For 13 crystals that contain calcium, the effective electron mass and band gap have been calculated with PBE, using SIESTA 5.4.2. The results are collected in the table below. Before the present calculations, r2SCAN had been used to relax the crystal structures. Unlike the other columns, the mean atomic mass was not calculated but derived from the formula. As a rule, PBE yields band gaps that are smaller than measured ones.

```
crystal               electron mass (mₑ)  band gap (eV)  mean atomic mass (u)
SrCaHf2O6 (I-42m)                   0.79          4.221                  58.1
BaCaHf2O6 (I-42m)                   0.81          4.109                  63.0
SrCaHf2O6 (P4/mmm)                  0.48          3.683                  58.1
SrCaZr2O6 (P4/mmm)                  0.50          3.251                  40.6
BaCaZr2O6 (P4/mmm)                  0.50          3.168                  45.6
Ca2TiSiO6 (Fm-3m)                   0.98          2.467                  25.2
SrCaTi2O6 (P4/mmm)                  0.54          1.858                  31.9
CsCa4AsO3 (P-6m2)                   0.37          1.590                  46.2
RbCa4AsO3 (P-6m2)                   0.38          1.447                  41.0
SrCaSn2O6 (P4/mmm)                  0.20          1.383                  46.1
KCa4AsO3 (P-6m2)                    0.40          1.363                  35.8
NaCa4AsO3 (P-6m2)                   0.34          0.920                  34.0
Ba4CaSn5O15 (P4/mmm)                0.15          0.648                  56.9
```

On the whole, band gap and effective electron mass move in the same direction across the table, although individual crystals depart from this. SrCaHf2O6 (P4/mmm) and Ca2TiSiO6 form an exception: the larger band gap belongs to SrCaHf2O6 (P4/mmm) (3.683 eV, compared with 2.467 eV), whereas its effective electron mass (0.48 mₑ) is smaller than that of Ca2TiSiO6 (0.98 mₑ). The effective electron mass decreases steadily along the series SrCaTi2O6 0.54 mₑ, SrCaZr2O6 0.50 mₑ, SrCaHf2O6 (P4/mmm) 0.48 mₑ, in which one element is replaced by the next heavier member of its group.